None of the numbers in this table were measured. They are the density and volume per atom of 8 crystals of three elements, computed with PBE in VASP.

```
crystal           structure  density (g/cm³)  volume per atom (Å³)
BiTe3O2               P-4m2            6.778                 25.47
TmNbTe3    cubic perovskite            6.726                 31.83
Si3Bi2Te2            I4/mmm            6.145                 29.24
Zn3Se2S                  P1            4.756                 22.47
AlB2As3               I-4m2            4.469                 16.93
BeTeS4                 C2/m            3.640                 20.14
NbSiN3                 P2_1            3.525                 15.36
CaMg3F8                Cmmm            3.274                 11.20
```

- The volume per atom and the density are broadly linked, in that crystals with a larger volume per atom mostly show a higher density.
- One exception is TmNbTe3. Its volume per atom of 31.83 Å³ is larger than the 25.47 Å³ of BiTe3O2, but its density, at 6.726 g/cm³, is lower than that of BiTe3O2, at 6.778 g/cm³.
- The relation behind all of this is straightforward: density is mean atomic mass divided by volume per atom. If mass is expressed in u and volume in Å³, multiplying by 1.6605 gives g/cm³.
- On average, the density is 5.822 g/cm³ for the 4 crystals that contain tellurium and 4.006 g/cm³ for the remaining ones.